## A comparison of band gap and effective hole mass for crystals that contain oxygen

This table gives calculated values of the band gap and effective hole mass for 17 crystals that contain oxygen, with every calculation done in SIESTA 5.4.2 at the BLYP level. Before these calculations, the structures of the crystals had been relaxed with a different method, PBE.

| crystal | structure | band gap (eV) | hole mass (mₑ) |
|---|---|---|---|
| Zn4CdO5 | R3m | 0.317 | 0.371 |
| TaVO5 | Pm | 0.651 | 1.957 |
| TaSbO5 | Pm | 0.766 | 2.173 |
| MgSn5O6 | P3m1 | 0.924 | 2.806 |
| Lu2Ge2O5 | P-3m1 | 0.996 | 1.866 |
| MgZn4O5 | R3m | 1.232 | 0.635 |
| BaAl2SnO6 | R3 | 1.827 | 1.399 |
| CaZnO2 | Cm | 2.042 | 1.071 |
| NaScTi2O6 | I-42m | 2.083 | 1.040 |
| Sn2Sb2O7 | Fd-3m | 2.227 | 2.723 |
| Sn4Bi3SbO14 | R-3m | 2.393 | 4.259 |
| NaScZr2O6 | I-42m | 2.994 | 1.298 |
| NaHf2HO5 | Cm | 3.025 | 1.633 |
| K3As5O9 | P31m | 3.072 | 2.048 |
| NaScHf2O6 | I-42m | 3.076 | 1.251 |
| Mg2TiGeO6 | R3 | 3.128 | 1.661 |
| AlBO3 | R-3c | 6.031 | 1.341 |

The two ends of the range of band gap are AlBO3, with the largest band gap of 6.031 eV, and Zn4CdO5, with the smallest band gap of 0.317 eV. There is no clear link between the effective hole mass and the band gap in the data collected here.